Crystals that contain silicon, density, minimum direct gap and volume per atom

The table gives density, minimum direct gap and volume per atom for 11 crystals that contain silicon, calculated with PBE in GPAW. Unlike the other columns, mean atomic mass is taken from the formula, not calculated.

| crystal | structure | density (g/cm³) | minimum direct gap (eV) | mean atomic mass (u) | volume per atom (Å³) |
|---|---|---|---|---|---|
| SiO2 | Pbcn | 4.169 | 5.1 | 20.03 | 7.977 |
| SiGeO4 | I-4 | 2.868 | 4.6 | 27.45 | 15.896 |
| ZnSiO3 | R32 | 5.096 | 3.4 | 28.29 | 9.220 |
| HfSi2SnO8 | Immm | 6.426 | 2.3 | 40.11 | 10.366 |
| SiGe3O8 | P2 | 5.657 | 2.1 | 31.16 | 9.148 |
| SiC2N4 | Cc | 3.386 | 1.7 | 15.45 | 7.577 |
| Cd2SiO4 | I-42d | 5.261 | 1.6 | 45.27 | 14.290 |
| SiGe2SnO8 | P2/m | 5.818 | 1.4 | 35.00 | 9.990 |
| SiSnSe4 | P2 | 4.255 | 1.0 | 77.11 | 30.091 |
| Si3Ge3SnC | Cm | 4.456 | 0.3 | 54.11 | 20.163 |
| SiGe3 | P3m1 | 4.447 | 0.2 | 61.49 | 22.964 |

At the ends of the minimum direct gap range stand SiGe3, with 0.2 eV, and SiO2, with 5.1 eV. Crystals with a higher mean atomic mass mostly have a smaller minimum direct gap. ZnSiO3 and SiC2N4 go against this tendency. The mean atomic mass of ZnSiO3 is 28.29 u and that of SiC2N4 is 15.45 u, but the minimum direct gap of ZnSiO3, 3.4 eV, is larger than that of SiC2N4, 1.7 eV. The minimum direct gap averages 2.9 eV among the 7 crystals that contain oxygen and 0.8 eV among the rest.